None of the values in this table are measured. The minimum direct gap, mean nearest-neighbour distance, electron affinity and ionisation energy of these 16 single layers that contain sulfur come from PBE calculations carried out in GPAW 26.7.0.

<table>
<tr><th>crystal</th><th>minimum direct gap (eV)</th><th>mean nearest-neighbour distance (Å)</th><th>electron affinity (eV)</th><th>ionisation energy (eV)</th></tr>
<tr><td>MoS3</td><td>1.30</td><td>2.1963</td><td>5.38</td><td>6.428</td></tr>
<tr><td>ZnGa2S4</td><td>1.16</td><td>2.3165</td><td>4.30</td><td>5.315</td></tr>
<tr><td>PtSnS4</td><td>1.72</td><td>2.4396</td><td>4.91</td><td>6.145</td></tr>
<tr><td>Mo3Se2S4</td><td>1.59</td><td>2.4403</td><td>4.12</td><td>5.692</td></tr>
<tr><td>ZrHfTiS6</td><td>1.12</td><td>2.4814</td><td>5.48</td><td>6.256</td></tr>
<tr><td>PtSn2S6</td><td>1.91</td><td>2.4814</td><td>4.89</td><td>6.374</td></tr>
<tr><td>Ga2In2TeS3</td><td>1.13</td><td>2.4818</td><td>4.43</td><td>5.557</td></tr>
<tr><td>Ti3Se5S</td><td>0.60</td><td>2.4998</td><td>5.63</td><td>6.183</td></tr>
<tr><td>Hf2TiSeS5</td><td>0.45</td><td>2.5040</td><td>5.51</td><td>5.962</td></tr>
<tr><td>ZrHf3S8</td><td>1.24</td><td>2.5574</td><td>5.19</td><td>6.430</td></tr>
<tr><td>HfSn3SeS7</td><td>0.71</td><td>2.5782</td><td>5.82</td><td>6.534</td></tr>
<tr><td>Sc2Ge2S5</td><td>1.05</td><td>2.6057</td><td>5.04</td><td>6.084</td></tr>
<tr><td>Zr3Se4S2</td><td>0.77</td><td>2.6235</td><td>5.12</td><td>5.752</td></tr>
<tr><td>GeBiSbS4</td><td>1.18</td><td>2.6835</td><td>4.91</td><td>5.913</td></tr>
<tr><td>Pb2SeS</td><td>1.44</td><td>2.7555</td><td>3.09</td><td>4.483</td></tr>
<tr><td>Bi2Se2S</td><td>1.24</td><td>2.8952</td><td>5.09</td><td>6.000</td></tr>
</table>

The highest ionisation energy in the table belongs to HfSn3SeS7, at 6.534 eV, and the lowest to Pb2SeS, at 4.483 eV. You will see that ionisation energy and electron affinity tend to rise together: where the ionisation energy is higher, the electron affinity is mostly larger as well. The tendency does not hold everywhere. Take PtSn2S6 and Hf2TiSeS5: PtSn2S6 has the higher ionisation energy, 6.374 eV against 5.962 eV, but its electron affinity of 4.89 eV is smaller than the 5.51 eV of Hf2TiSeS5. The same thing happens for ZrHf3S8 and Ti3Se5S. Although ZrHf3S8 has the higher ionisation energy of the two (6.430 eV compared with 6.183 eV), its electron affinity (5.19 eV) is smaller than that of Ti3Se5S (5.63 eV). The mean ionisation energy is 6.351 eV for the 3 crystals that contain tin and 5.850 eV for all the others.